Data brief: densities of states near the Fermi level of crystals of two elements

The table lists the densities of states near the Fermi level of 17 crystals of two elements, calculated with G0W0@PBE in VASP. The geometries used were relaxed with r2SCAN in advance. The mean atomic mass is fixed by the formula and does not depend on the calculations.

\begin{tabular}{lrrr}
\hline
crystal & structure & mean atomic mass (u) & DOS within 0.2 eV of the Fermi level (states/eV per atom) \\
\hline
YSe & rock salt & 83.94 & 0.49 \\
VMo & CsCl type & 73.45 & 0.86 \\
YO & rock salt & 52.45 & 0.41 \\
GaCo & CsCl type & 64.33 & 0.68 \\
HfN & NiAs type & 96.25 & 0.24 \\
Al3W & I4/mmm & 66.20 & 0.66 \\
HfN & rock salt & 96.25 & 0.29 \\
TiRh & P4/mmm & 75.39 & 1.06 \\
VRe & CsCl type & 118.58 & 0.38 \\
YS & rock salt & 60.48 & 0.44 \\
AlNi & CsCl type & 42.84 & 0.53 \\
VCr & CsCl type & 51.47 & 1.00 \\
HfN & zinc blende & 96.25 & 0.30 \\
TiAl3 & Cu3Au type & 32.20 & 0.62 \\
TaAl3 & I4/mmm & 65.47 & 0.14 \\
PtRu & P4/mmm & 148.07 & 1.37 \\
NbAl3 & I4/mmm & 43.46 & 0.13 \\
\hline
\end{tabular}

The density of states near the Fermi level of PtRu is the highest in the table, at 1.37 states/eV per atom, and that of NbAl3 the lowest, at 0.13 states/eV per atom. The data show no evident relation between the mean atomic mass and the density of states near the Fermi level. With mean atomic mass values of 64.33 u and 65.47 u, GaCo and TaAl3 are nearly matched, while their density of states near the Fermi level values of 0.68 states/eV per atom and 0.14 states/eV per atom are not.